For 9 crystals of the CsCl type, the table shows density of states near the Fermi level, Fermi velocity, lattice parameter a and maximum zone-centre phonon frequency without LO shift. These are results of PBEsol+U calculations run in VASP 6.6.1.

| crystal | DOS within 0.2 eV of the Fermi level (states/eV per atom) | mean Fermi velocity (×10⁵ m/s) | a (Å) | max. phonon at Γ, no LO shift (cm⁻¹) |
|---|---|---|---|---|
| MgSc | 1.24 | 3.1 | 3.564 | 266.3 |
| MgCd | 0.34 | 12.5 | 3.453 | 184.9 |
| GdAg | 0.96 | 4.6 | 3.611 | 109.7 |
| MnAl | 1.02 | 2.6 | 2.914 | 346.6 |
| TiAl | 1.16 | 2.7 | 3.156 | 322.9 |
| LaAg | 1.08 | 4.6 | 3.751 | 104.0 |
| ScAg | 0.84 | 4.4 | 3.385 | 167.1 |
| ScAl | 0.41 | 4.5 | 3.346 | 290.5 |
| CdAg | 0.25 | 15.6 | 3.312 | 138.7 |

Broadly, as the lattice parameter a rises here, the maximum zone-centre phonon frequency without LO shift falls. Not every pair follows the tendency. MgSc has a larger lattice parameter a than CdAg (3.564 Å and 3.312 Å), but its maximum zone-centre phonon frequency without LO shift is higher (266.3 cm⁻¹ and 138.7 cm⁻¹). Taking the 3 crystals that contain aluminium, the lattice parameter a averages 3.139 Å, against 3.513 Å for the remainder. LaAg has the largest lattice parameter a in the table, at 3.751 Å, and MnAl the smallest, at 2.914 Å.